Band gap, mean nearest-neighbour distance and density of states near the Fermi level calculated for crystals of space group P-3m1

For 13 crystals of space group P-3m1 we calculated the band gap, mean nearest-neighbour distance and density of states near the Fermi level with rSCAN, using VASP. The results are collected in the table below. It should be borne in mind that the mean atomic mass is determined by the formula and not by the calculations.

| crystal | mean atomic mass (u) | band gap (eV) | mean nearest-neighbour distance (Å) | DOS within 0.2 eV of the Fermi level (states/eV per atom) |
|---|---|---|---|---|
| ZrPdTe4 | 118 | 0.0 | 2.805 | 0.3 |
| TaV | 116 | 0.0 | 2.624 | 1.4 |
| SrAl2Si2 | 40 | 0.0 | 2.653 | 0.1 |
| Al3Pd2 | 59 | 0.0 | 2.533 | 0.2 |
| TiTa | 114 | 0.0 | 2.873 | 1.3 |
| MgSc2C2 | 28 | 0.0 | 2.347 | 0.0 |
| Fe3Co2Ni | 57 | 0.0 | 2.445 | 1.1 |
| WMoC2 | 76 | 0.0 | 2.202 | 0.3 |
| ZrTa | 136 | 0.0 | 2.990 | 1.5 |
| VMoC2 | 43 | 0.0 | 2.134 | 0.8 |
| HfTa | 180 | 0.0 | 3.024 | 1.4 |
| SrSi2Ge2 | 58 | 0.0 | 2.606 | 0.2 |
| HfPdTe4 | 133 | 0.0 | 2.791 | 0.3 |

The mean nearest-neighbour distance and the mean atomic mass broadly increase together across the table. This tendency is not without exceptions. SrAl2Si2 has a larger mean nearest-neighbour distance than WMoC2 (2.653 Å against 2.202 Å), yet its mean atomic mass is lower (40 u against 76 u). Of the crystals considered, HfTa has the largest mean nearest-neighbour distance, at 3.024 Å, whereas VMoC2, at 2.134 Å, has the smallest. A similar mean nearest-neighbour distance does not imply a similar mean atomic mass: TaV and SrAl2Si2, at 2.624 Å and 2.653 Å, have mean atomic masses of 116 u and 40 u respectively. The mean nearest-neighbour distance grows with each step down the group in the series TiTa 2.873 Å, ZrTa 2.990 Å, HfTa 3.024 Å, in which all other elements are kept the same.